# Table of minimum direct gap and volume per atom for crystals of space group R3m that contain oxygen

Listed are 6 crystals of space group R3m that contain oxygen with their minimum direct gap and volume per atom, all calculated with rVV10 as implemented in the unnamed plane-wave code.

| crystal | minimum direct gap (eV) | volume per atom (Å³) |
|---|---|---|
| TiO2 | 1.2 | 11.6 |
| MoO2 | 1.3 | 11.5 |
| WO2 | 1.4 | 11.7 |
| TeCO | 2.7 | 26.2 |
| SeCO | 3.8 | 22.3 |
| CSO | 4.6 | 20.2 |

The volume per atom of TeCO, 26.2 Å³, is the largest volume per atom listed, while that of MoO2, 11.5 Å³, is the smallest volume per atom. A larger minimum direct gap generally goes with a larger volume per atom across these crystals. Compare CSO with TeCO: the minimum direct gap is 4.6 eV against 2.7 eV, while the volume per atom is 20.2 Å³ against 26.2 Å³, so the volume per atom of CSO is smaller despite its larger minimum direct gap. The mean volume per atom is 22.9 Å³ for the 3 crystals that contain carbon and 11.6 Å³ for all others.